Outward shift of the neighbours, defect formation energy and maximum shift of a host atom: calculated values for tin vacancies

The 13 tin vacancies in this table are compared by outward shift of the neighbours, defect formation energy and maximum shift of a host atom. The calculations used PET-OMAD-S and were run in UPET 0.3.1.

```
crystal     crystal structure                                                defect  mean outward shift of neighbours (Å)  defect formation energy (eV)  max. shift of a host atom (Å)
BaCdSnH2                 P3m1                          Sn vacancy, cell of 39 atoms                                   0.6                          2.17                            0.6
SnPbSeS                   R3m                          Sn vacancy, cell of 27 atoms                                   0.1                          0.93                            0.2
WSnO4                  I4_1md                          Sn vacancy, cell of 23 atoms                                   0.1                          0.19                            0.2
AuSn                NiAs type                          Sn vacancy, cell of 31 atoms                                   0.1                          0.97                            0.1
LaSn3              Cu3Au type                          Sn vacancy, cell of 31 atoms                                   0.0                          0.42                            0.0
Li4Cd2SnPb               R-3m                          Sn vacancy, cell of 31 atoms                                   0.0                          1.10                            0.1
GeSn2Te2Se               P3m1           Sn vacancy (next to 6 Te), cell of 23 atoms                                  -0.1                          0.74                            0.3
Si6GeSn                    Pm                          Sn vacancy, cell of 31 atoms                                  -0.5                          2.29                            0.6
TaSiSnC                  Pmm2                          Sn vacancy, cell of 31 atoms                                  -0.5                          0.34                            1.5
Ge3Sn                      Cm  Sn vacancy (next to 1 Ge and 3 Sn), cell of 23 atoms                                  -0.5                          0.78                            0.6
SiSn7                    P3m1            Sn vacancy (site 6 of 7), cell of 31 atoms                                  -0.5                          1.59                            0.6
SiGe2Sn                   R3m                          Sn vacancy, cell of 27 atoms                                  -0.6                          1.65                            0.7
SiSn                      R3m            Sn vacancy (site 5 of 5), cell of 29 atoms                                  -0.8                         -0.05                            2.6
```

As a rule, a larger outward shift of the neighbours goes with a smaller maximum shift of a host atom, though not in every case. The Sn vacancy in BaCdSnH2 and the Sn vacancy in LaSn3 run against this tendency. Although the outward shift of the neighbours of the Sn vacancy in BaCdSnH2 is larger, 0.6 Å as against 0.0 Å, its maximum shift of a host atom (0.6 Å) is larger than that of the Sn vacancy in LaSn3 (0.0 Å). Among the 5 crystals that contain silicon, the maximum shift of a host atom averages 1.2 Å, and among the others it averages 0.3 Å.